### Bulk modulus, maximum zone-centre phonon frequency without LO shift, Debye temperature and mean nearest-neighbour distance of crystals that contain titanium

This table brings together 11 crystals that contain titanium and their bulk modulus, maximum zone-centre phonon frequency without LO shift, Debye temperature and mean nearest-neighbour distance. The numbers come from MACE-MPA-0 calculations run in MACE 0.3.16.

\begin{tabular}{lrrrrr}
\hline
crystal & structure & bulk modulus (GPa) & max. phonon at Γ, no LO shift (cm⁻¹) & elastic Debye temperature (K) & mean nearest-neighbour distance (Å) \\
\hline
TiAlNiAg & P4mm & 123 & 268.7 & 367.1 & 2.5973 \\
Sc2TiFeO6 & Amm2 & 96 & 735.3 & 382.2 & 1.8980 \\
CeTiS2 & R-3m & 81 & 299.6 & 341.9 & 2.5931 \\
TiNiS2 & Imm2 & 94 & 302.8 & 376.2 & 2.3075 \\
HfTiCN & P4/mmm & 275 & 557.8 & 665.1 & 2.2248 \\
TiAlAg & P3m1 & 94 & 255.1 & 272.9 & 2.8342 \\
La2TiGaO6 & P4/mmm & 195 & 626.7 & 517.0 & 2.1180 \\
La2ScTiO6 & Fm-3m & 179 & 744.9 & 417.4 & 2.1428 \\
Ti2NbO6 & C222 & 67 & 724.7 & 258.4 & 1.8543 \\
Ti3CN2 & P2\_1/m & 276 & 646.2 & 945.2 & 2.1119 \\
TiNb4CN4 & P3m1 & 332 & 548.5 & 603.5 & 2.2105 \\
\hline
\end{tabular}

If you sort the crystals by bulk modulus, the Debye temperature generally climbs along with it, if not at every single step. Not all crystals follow this pattern. The bulk modulus is higher for TiAlNiAg (123 GPa) than for Sc2TiFeO6 (96 GPa), whereas the Debye temperature of TiAlNiAg (367.1 K) is lower than that of Sc2TiFeO6 (382.2 K). If we split the table, the 3 crystals that contain carbon come to a mean Debye temperature of 737.9 K, against 366.6 K for all others.